# Degree of spin polarisation near the Fermi level, net spin moment per atom and density of states near the Fermi level for a set of crystals that contain cobalt

For this exercise we took 9 crystals that contain cobalt and calculated their degree of spin polarisation near the Fermi level, net spin moment per atom and density of states near the Fermi level with PBE, using CP2K 2026.2. The results are in the table. All structures had been relaxed with PBEsol before we ran the calculations described here. Unlike the other columns, the mean atomic mass needed no calculation. We worked it out from the formula.

| crystal | mean atomic mass (u) | degree of spin polarisation (%) | net moment per atom (μB) | DOS within 0.2 eV of the Fermi level (states/eV per atom) |
|---|---|---|---|---|
| Sr2CoTeO6 (I4/m) | 45.78 | 99.38 | 0.300 | 0.5 |
| AlCoPt (I4mm) | 93.67 | 58.19 | 0.312 | 1.1 |
| Sc2CoSnO6 (P-6m2) | 36.35 | 69.83 | 0.331 | 0.2 |
| CoAg2Sn (Heusler) | 98.35 | 75.92 | 0.396 | 1.2 |
| K3CoF6 (Fm-3m) | 29.02 | 100.00 | 0.400 | 0.8 |
| CoMoGe (P-62m) | 75.84 | 18.70 | 0.435 | 0.9 |
| Fe3CoB4 (Imm2) | 33.71 | 55.76 | 0.543 | 0.5 |
| MnCoP (P-62m) | 48.28 | 43.82 | 1.009 | 0.5 |
| Co2Cu (CdI2 type) | 60.47 | 50.83 | 1.087 | 0.6 |

Of all the crystals, K3CoF6 had the highest degree of spin polarisation near the Fermi level (100.00 %), while CoMoGe had the lowest (18.70 %). When we sorted the crystals by net spin moment per atom, the degree of spin polarisation near the Fermi level mostly went the other way: where the net spin moment per atom was larger, the degree of spin polarisation near the Fermi level was usually lower. The trend did not hold for every pair. K3CoF6 had the larger net spin moment per atom (0.400 μB against 0.312 μB), yet its degree of spin polarisation near the Fermi level (100.00 %) was higher than that of AlCoPt (58.19 %). Likewise, Co2Cu had a larger net spin moment per atom than CoMoGe (1.087 μB versus 0.435 μB). Its degree of spin polarisation near the Fermi level, however, was higher: we obtained 50.83 % for Co2Cu and 18.70 % for CoMoGe.